For 7 crystals of space group P6/mmm, I computed the minimum optical phonon frequency and Fermi velocity with CP2K at the PBE+D3(BJ) level, and the results are collected in the following table.

```
crystal  min. optical phonon at Γ (cm⁻¹)  mean Fermi velocity (×10⁵ m/s)
LiZn2                               -132                            10.6
SrSi2                                -88                             6.1
LiAg2                                -64                            11.4
LiAu2                                -38                            11.9
LiCd2                                -33                            10.9
SrAu2                                 52                             8.2
LiCu2                                 66                            10.0
```

Of the crystals in the table, LiAu2 has the highest Fermi velocity (11.9 ×10⁵ m/s) and SrSi2 the lowest (6.1 ×10⁵ m/s). Sorting the crystals by minimum optical phonon frequency does not bring their Fermi velocities into any recognizable pattern. The series LiCu2 10.0 ×10⁵ m/s, LiAg2 11.4 ×10⁵ m/s, LiAu2 11.9 ×10⁵ m/s differs in one element only, taken from successive rows of one group. Along it, the Fermi velocity rises each time. I list imaginary phonon frequencies in the table as negative numbers. Wherever one appears, the structure is not stable in this form.